This table collects product of resistivity and mean free path, density of states near the Fermi level and Drude plasma energy for 11 elemental crystals, each calculated with PBE in Elk 10.4.9. The structures used here had earlier been relaxed with PBEsol.

| crystal | structure | resistivity × mean free path (×10⁻¹⁶ Ω m²) | DOS within 0.2 eV of the Fermi level (states/eV per atom) | Drude plasma energy (eV) |
|---|---|---|---|---|
| Ir | fcc | 3.7 | 0.902 | 10.7 |
| Rh | fcc | 3.2 | 1.264 | 10.2 |
| Ag | fcc | 8.3 | 0.262 | 9.2 |
| Ru | hcp | 4.6 | 0.800 | 8.9 |
| Pt | fcc | 3.5 | 1.792 | 8.9 |
| W | bcc | 8.0 | 0.451 | 7.7 |
| Cr | bcc | 5.7 | 0.676 | 7.3 |
| Ti | fcc | 5.3 | 1.641 | 6.0 |
| Be | hcp | 19.1 | 0.067 | 5.7 |
| K | fcc | 21.9 | 0.756 | 4.2 |
| Ti | hcp | 11.4 | 1.043 | 3.9 |

As a rule, the entries with a larger product of resistivity and mean free path are those with a lower density of states near the Fermi level. Compare K with Ag. K has the larger product of resistivity and mean free path, 21.9 ×10⁻¹⁶ Ω m² against 8.3 ×10⁻¹⁶ Ω m², and still its density of states near the Fermi level of 0.756 states/eV per atom is higher than the 0.262 states/eV per atom of Ag.

Ti (hcp) and Cr are another exception. Ti (hcp) has the larger product of resistivity and mean free path (11.4 ×10⁻¹⁶ Ω m² against 5.7 ×10⁻¹⁶ Ω m²), yet its density of states near the Fermi level is higher, at 1.043 states/eV per atom compared with 0.676 states/eV per atom. Split by whether they have the fcc structure, the crystals differ in mean density of states near the Fermi level: 1.103 states/eV per atom for those 6, 0.607 states/eV per atom for the others.